# Crystals that contain lithium: Debye temperature, elastic constant C11, longitudinal speed of sound and elastic constant C12

Shown below are 11 crystals that contain lithium with their Debye temperature, elastic constant C11, longitudinal speed of sound and elastic constant C12. All values were calculated with PBEsol using VASP.

\begin{tabular}{lrrrrr}
\hline
crystal & structure & elastic Debye temperature (K) & C11 (GPa) & longitudinal speed of sound (km/s) & C12 (GPa) \\
\hline
Li2TlPb & Heusler & 154 & 43.63 & 2.5 & 29.39 \\
NaLi2Pb & Heusler & 218 & 35.80 & 3.1 & 17.82 \\
Li3Bi & Fm-3m & 264 & 41.89 & 3.4 & 24.13 \\
LiInSe2 & R-3m & 280 & 103.36 & 3.9 & 29.04 \\
BaLi2Se2 & I4/mmm & 273 & 89.31 & 4.0 & 11.10 \\
LiMgPtSn & F-43m & 299 & 125.49 & 4.3 & 83.59 \\
SrLiAs & P-6m2 & 309 & 94.66 & 4.5 & 23.91 \\
LiHfAlPd & F-43m & 395 & 190.83 & 5.2 & 98.21 \\
NaLiS & P4/nmm & 453 & 79.38 & 6.0 & 7.61 \\
LiZnN & half-Heusler & 668 & 291.46 & 7.1 & 43.54 \\
LiTiO2 & P4/mmm & 909 & 312.42 & 9.6 & 180.92 \\
\hline
\end{tabular}

There is a tendency for a higher Debye temperature to go with a higher longitudinal speed of sound. LiInSe2 and BaLi2Se2 go against this tendency. The Debye temperature of LiInSe2 is higher (280 K against 273 K), while its longitudinal speed of sound is lower: 3.9 km/s against 4.0 km/s. Of the crystals in the table, LiTiO2 has the highest longitudinal speed of sound at 9.6 km/s, and Li2TlPb has the lowest, at 2.5 km/s.